The table lists 17 point defects in crystals that contain magnesium. For each crystal it gives the gap between filled and empty levels, outward shift of the neighbours and defect formation energy. All values were calculated with PBE in VASP 6.6.1.

| crystal | crystal structure | defect | gap between filled and empty levels (eV) | mean outward shift of neighbours (Å) | defect formation energy (eV) |
|---|---|---|---|---|---|
| Mg4SiSnO8 | P2/m | Si-on-Mg antisite (6-fold site), cell of 28 atoms | 1.22 | 0.060 | 4.99 |
| Mg4SnPbO8 | F-43m | Mg vacancy, cell of 27 atoms | 0.00 | 0.190 | 8.95 |
| MgCdS2 | P3m1 | Mg-on-Cd antisite, cell of 36 atoms | 2.04 | -0.087 | -1.61 |
| Mg2Sn3O8 | P6_3mc | Mg vacancy (4-fold site), cell of 25 atoms | 0.12 | 0.175 | 8.33 |
| Mg3ZnO4 | P-6m2 | Zn-on-Mg antisite (site 1 of 2), cell of 32 atoms | 1.86 | 0.029 | 2.63 |
| Mg2Zn3CdO6 | P3m1 | Cd-on-Mg antisite (site 1 of 2), cell of 36 atoms | 0.64 | 0.199 | 3.32 |
| MgZn2O3 | P3m1 | O vacancy (next to 4 Zn), +0.75% biaxial strain in the (0001) plane, cell of 23 atoms | 1.69 | -0.157 | 3.80 |
| MgZn5O6 | P31m | Mg-on-Zn antisite (site 2 of 2), cell of 36 atoms | 1.22 | -0.020 | -2.47 |
| Mg4SiGeO8 | Ima2 | Mg vacancy (site 3 of 4), cell of 27 atoms | 0.00 | 0.147 | 8.46 |
| Mg6ZnCdO8 | P4/mmm | Cd-on-Mg antisite (site 2 of 3), cell of 32 atoms | 1.11 | 0.119 | 4.36 |
| MgCdTe2 | R3m | Mg-on-Cd antisite, cell of 28 atoms | 1.37 | -0.044 | -0.84 |
| MgSn2Se2S | P-3m1 | Sn-on-S antisite, cell of 24 atoms | 0.00 | 0.033 | 2.21 |
| MgZnAl4O8 | F-43m | O vacancy (next to 3 Al and 1 Zn), cell of 27 atoms | 2.53 | -0.090 | 5.59 |
| MgHgS2 | R3m | S vacancy (next to 1 Hg and 3 Mg), cell of 27 atoms | 1.11 | -0.128 | 2.32 |
| MgZnSn2O6 | R3 | Zn vacancy, cell of 39 atoms | 0.00 | 0.166 | 6.03 |
| Mg3Zn4O7 | R3m | Mg vacancy (site 1 of 3), cell of 41 atoms | 0.00 | 0.287 | 8.11 |
| Mg4TeSeS2 | P3m1 | Te vacancy, cell of 31 atoms | 1.20 | -0.263 | 2.76 |

- The largest outward shift of the neighbours belongs to the Mg vacancy in Mg3Zn4O7, with 0.287 Å. The smallest belongs to the Te vacancy in Mg4TeSeS2, with -0.263 Å.
- The outward shift of the neighbours mostly falls as the gap between filled and empty levels grows. A few crystals may break this pattern.
- An exception: the Zn-on-Mg antisite in Mg3ZnO4 has a gap between filled and empty levels of 1.86 eV, above the 1.11 eV of the S vacancy in MgHgS2. Its outward shift of the neighbours, 0.029 Å, is larger than the -0.128 Å of the S vacancy in MgHgS2.
- A similar gap between filled and empty levels does not mean a similar outward shift of the neighbours. The Si-on-Mg antisite in Mg4SiSnO8 and the Te vacancy in Mg4TeSeS2 show this. Their gaps between filled and empty levels are 1.22 eV and 1.20 eV, their outward shifts of the neighbours 0.060 Å and -0.263 Å.

The defect energies use the pure elements as the source and sink of atoms. The defects are neutral.